Surface energy and band gap of films that contain boron

This section reports calculated surface energy and band gap for 11 films that contain boron. All values come from PBE calculations carried out in ABINIT 10.8.3.

| crystal | crystal structure | film | surface energy (J/m²) | band gap (eV) |
|---|---|---|---|---|
| Pt2B(10-10) | P6_3/mmc | 5.1 Å | 1.153 | 0.0 |
| B4AsPN2(11-20) | R3m | 4.5 Å | 0.418 | 0.0 |
| AlB2AsP2(11-20) | P3m1 | 5.2 Å | 0.983 | 0.0 |
| BP(110) | zinc blende | 11.3 Å | 1.961 | 0.2 |
| InBP2(11-20) | R3m | 7.4 Å | 0.083 | 0.6 |
| AlB2P3(11-20) | P3m1 | 3.4 Å | 0.624 | 1.5 |
| AlGaB2N4(11-20) | P3m1 | 4.3 Å | 1.130 | 1.6 |
| AlB2N3(100) | I-4m2 | 5.4 Å | 0.547 | 2.2 |
| AlBN2(11-20) | R3m | 8.6 Å | 1.154 | 2.5 |
| BN(10-10) | wurtzite | 11.1 Å | 1.954 | 3.8 |
| KBH4(001) | F-43m | 10.0 Å | 0.098 | 5.8 |

A mean band gap of 0.5 eV is found for the 5 crystals that contain phosphorus, and one of 2.6 eV for those that do not. There is no evident trend linking the surface energy to the band gap across these entries.